**Electron affinity and band gap of films with (0001) faces**

The following values of the electron affinity and band gap refer to 7 films with (0001) faces and were obtained from PBEsol calculations performed with GPAW. All structures used here were previously relaxed with LDA.

| crystal | crystal structure | film | electron affinity (eV) | band gap (eV) |
|---|---|---|---|---|
| Bi(0001) | R-3m | 3.8 Å | 4.23 | 0.482 |
| SiSn(0001) | R-3m | 6.9 Å, H-capped | 3.93 | 0.735 |
| Si15As2N18(0001) | – | 7 Å, As at the surface | 3.95 | 1.221 |
| Si15P2N18(0001) | – | 7 Å, P at the surface | 4.30 | 1.327 |
| Si15Sb2N18(0001) | – | 7 Å, Sb at the surface | 3.55 | 1.513 |
| Si3N4(0001) | – | 7 Å, N at the surface | 3.79 | 1.770 |
| GeO2(0001) | P3_221 | 7.5 Å | 5.05 | 2.976 |

The electron affinity ranges from 3.55 eV for Si15Sb2N18(0001) to 5.05 eV for GeO2(0001). Comparing the band gap with the electron affinity across the table reveals no evident trend.